### Values of maximum zone-centre phonon frequency without LO shift and mean nearest-neighbour distance in crystals that contain nickel

For 13 crystals that contain nickel, the maximum zone-centre phonon frequency without LO shift and mean nearest-neighbour distance were calculated with PET-OMAD-S in UPET and are given below.

```json
[
  {"crystal": "Al7Ni", "structure": "I4/mmm", "max. phonon at Γ, no LO shift (cm⁻¹)": 362.4, "mean nearest-neighbour distance (Å)": 2.703},
  {"crystal": "BaNiS3", "structure": "P6_3/mmc", "max. phonon at Γ, no LO shift (cm⁻¹)": 339.1, "mean nearest-neighbour distance (Å)": 2.458},
  {"crystal": "AlNi", "structure": "P2_13", "max. phonon at Γ, no LO shift (cm⁻¹)": 388.3, "mean nearest-neighbour distance (Å)": 2.392},
  {"crystal": "NiB", "structure": "Pnma", "max. phonon at Γ, no LO shift (cm⁻¹)": 782.0, "mean nearest-neighbour distance (Å)": 1.944},
  {"crystal": "Zr3Ni3Sb4", "structure": "I-43d", "max. phonon at Γ, no LO shift (cm⁻¹)": 278.2, "mean nearest-neighbour distance (Å)": 2.591},
  {"crystal": "NiS", "structure": "P4_2/mmc", "max. phonon at Γ, no LO shift (cm⁻¹)": 423.5, "mean nearest-neighbour distance (Å)": 2.165},
  {"crystal": "ZnNi", "structure": "P4/mmm", "max. phonon at Γ, no LO shift (cm⁻¹)": 264.0, "mean nearest-neighbour distance (Å)": 2.485},
  {"crystal": "NbNi3", "structure": "I4/mmm", "max. phonon at Γ, no LO shift (cm⁻¹)": 240.4, "mean nearest-neighbour distance (Å)": 2.541},
  {"crystal": "Cd3Ni3Au2", "structure": "Pmmm", "max. phonon at Γ, no LO shift (cm⁻¹)": 206.5, "mean nearest-neighbour distance (Å)": 2.699},
  {"crystal": "VNi2", "structure": "Immm", "max. phonon at Γ, no LO shift (cm⁻¹)": 280.1, "mean nearest-neighbour distance (Å)": 2.489},
  {"crystal": "Ni2BrN", "structure": "P-4m2", "max. phonon at Γ, no LO shift (cm⁻¹)": 606.2, "mean nearest-neighbour distance (Å)": 1.996},
  {"crystal": "Al2CoNi", "structure": "P4/mmm", "max. phonon at Γ, no LO shift (cm⁻¹)": 373.4, "mean nearest-neighbour distance (Å)": 2.457},
  {"crystal": "NiPtSi2", "structure": "Pmc2_1", "max. phonon at Γ, no LO shift (cm⁻¹)": 410.5, "mean nearest-neighbour distance (Å)": 2.323}
]
```

Of all entries, the mean nearest-neighbour distance is largest for Al7Ni, at 2.703 Å, and smallest for NiB, at 1.944 Å. Maximum zone-centre phonon frequency without LO shift and mean nearest-neighbour distance mostly move in opposite directions in this set. Al7Ni has a higher maximum zone-centre phonon frequency without LO shift than ZnNi, 362.4 cm⁻¹ against 264.0 cm⁻¹, but a larger mean nearest-neighbour distance, 2.703 Å against 2.485 Å. This runs against the trend.